The table lists mean nearest-neighbour distance and in-plane Young's modulus for 6 sheets that contain selenium. All values were calculated with rev-vdW-DF2 in CP2K.

```
crystal     mean nearest-neighbour distance (Å)  in-plane Young's modulus (N/m)
TaSe2                                     2.612                            90.4
Sc2GeTe3Se                                2.812                            88.4
GeSb2Se4                                  2.812                            83.7
SnSeS                                     2.679                            61.0
GeSeS                                     2.510                            61.0
MoSe2                                     2.548                           105.5
```

No clear link between the in-plane Young's modulus and the mean nearest-neighbour distance is seen here.